**Calculated Poisson's ratio and mean nearest-neighbour distance for crystals that contain selenium**

The table below lists the Poisson's ratio and mean nearest-neighbour distance of 10 crystals that contain selenium, as calculated with SevenNet-l3i5 in SevenNet.

```
crystal,structure,Poisson's ratio,mean nearest-neighbour distance (Å)
Zn2Cd2SeS3,P3m1,0.3602,2.451
MgZnHg2Se4,I-42m,0.3491,2.599
Zn2Hg3Se2S3,R3m,0.3598,2.481
CoAuSe4,P2_1/c,0.3967,2.429
Li2VSe2,P-4m2,0.3168,2.550
LaSe,rock salt,0.3316,3.052
ThSeO,P4/nmm,0.3174,2.653
Al2TeSeS,Cc,0.2615,2.393
Na4Mg2SeS3,P1,0.2837,2.666
ZnBe2CdTeSe3,Pmm2,0.3107,2.391
```

Knowing the Poisson's ratio of a crystal in this table does not allow a reliable estimate of its mean nearest-neighbour distance. The mean nearest-neighbour distance ranges from 2.391 Å for ZnBe2CdTeSe3 to 3.052 Å for LaSe.